For 13 crystals of the WC type, the lattice parameter c, volume per atom and formation energy were calculated with revTPSS using VASP and are given below.

```
crystal  c (Å)  volume per atom (Å³)  formation energy (eV/atom)
TaN      2.892                 10.79                       -1.21
NbN      2.879                 10.83                       -1.12
NiPd     4.161                 12.78                        0.11
CoPd     4.219                 12.81                        0.10
FePd     4.293                 13.31                        0.04
LiPd     4.160                 13.62                       -0.33
TaAs     3.475                 17.06                       -0.62
ZnPb     4.433                 22.78                        0.27
LiPb     4.635                 23.30                       -0.20
ZrTe     3.884                 23.59                       -1.03
MgPb     5.200                 26.19                       -0.03
CdPb     5.312                 26.21                        0.08
HgPb     5.274                 26.67                       -0.01
```

The volume per atom and the lattice parameter c tend to rise together: a larger volume per atom usually comes with a larger lattice parameter c. The tendency fails for ZrTe and FePd. Although ZrTe has the larger volume per atom, 23.59 Å³ against 13.31 Å³, its lattice parameter c of 3.884 Å is smaller than the 4.293 Å of FePd. The same holds for TaAs relative to NiPd: the volume per atom is larger for TaAs (17.06 Å³ vs. 12.78 Å³), whereas the lattice parameter c is smaller (3.475 Å vs. 4.161 Å). Along ZnPb 22.78 Å³, CdPb 26.21 Å³, HgPb 26.67 Å³, where a single element moves down its group, the volume per atom grows at each step.